# Point defects in crystals that contain gold and their density of states near the Fermi level, distance to the site's neighbours and change in volume per atom

The table lists 6 point defects in crystals that contain gold together with their density of states near the Fermi level, distance to the site's neighbours and change in volume per atom, as calculated with r2SCAN+rVV10 in VASP 6.6.1.

| crystal | crystal structure | defect | DOS within 0.4 eV of the Fermi level (states/eV per atom) | mean distance to neighbours (Å) | change in volume (%) |
|---|---|---|---|---|---|
| Hf2Au | I4/mmm | 25% Nb | 0.73 | 3.04 | -2.8 |
| AuSb2 | Pa-3 | 12.5% Sn | 0.38 | 2.80 | -0.6 |
| Au | hcp | Pt-doped, cell of 36 atoms | 0.26 | 2.89 | -0.4 |
| CuAuSn2 | R3 | Ga-doped, cell of 24 atoms | 0.34 | 2.78 | 0.2 |
| Ti3Au | Pm-3n | 25% Ag | 1.03 | 2.85 | 0.4 |
| AuSn4 | Ccce | 16.7% Ag | 0.37 | 2.89 | 0.4 |

The density of states near the Fermi level ranges from 0.26 states/eV per atom for Pt-doped Au up to 1.03 states/eV per atom for Ti3Au with 25% Ag. Knowing the density of states near the Fermi level of a crystal in this table tells us little about its distance to the site's neighbours.